For 18 crystals of space group Cmm2 that contain selenium, the formation energy and lattice parameter a were calculated with PET-OMat-S using UPET, and the results are given below.

| crystal | formation energy (eV/atom) | a (Å) |
|---|---|---|
| Cu8Te3SeS4 | 0.13 | 6.1815 |
| Cu2AuAsSe2S2 | -0.07 | 7.8844 |
| NiCu3Se2S2 | -0.15 | 7.3947 |
| Cu3AsSe2S2 | -0.17 | 7.6701 |
| FeCu3Se2S2 | -0.24 | 7.5375 |
| In8Te6SeS | -0.34 | 7.1453 |
| Zn2Hg3Pb3Se8 | -0.36 | 8.9522 |
| VCu3Se2S2 | -0.56 | 7.6302 |
| TaCu3Se2S2 | -0.58 | 7.7917 |
| Zn3CdTeSe2S | -0.62 | 8.3220 |
| Zn6Cd2Te2SeS5 | -0.64 | 8.1739 |
| ZnCd3Se2S2 | -0.65 | 8.3862 |
| Mg3Zn2Hg3Se8 | -0.71 | 8.5382 |
| Zn3CdSe2S2 | -0.71 | 8.0573 |
| ZrSnSe2S2 | -0.75 | 8.8415 |
| Li3TaTe2Se2 | -0.87 | 8.8125 |
| Mg3Zn3Cd2Se8 | -0.88 | 8.4050 |
| Mg3HgSe2S2 | -1.03 | 8.3550 |

As a tendency, the lattice parameter a was smaller for crystals with a higher formation energy. Zn2Hg3Pb3Se8 was an exception when compared with Zn3CdSe2S2. Its formation energy was higher, -0.36 eV/atom against -0.71 eV/atom, and yet its lattice parameter a was larger, 8.9522 Å against 8.0573 Å. Another exception was found for Cu2AuAsSe2S2 and In8Te6SeS. The formation energy of Cu2AuAsSe2S2, -0.07 eV/atom, was higher than that of In8Te6SeS, -0.34 eV/atom, but the lattice parameter a of Cu2AuAsSe2S2, 7.8844 Å, was larger than that of In8Te6SeS, 7.1453 Å.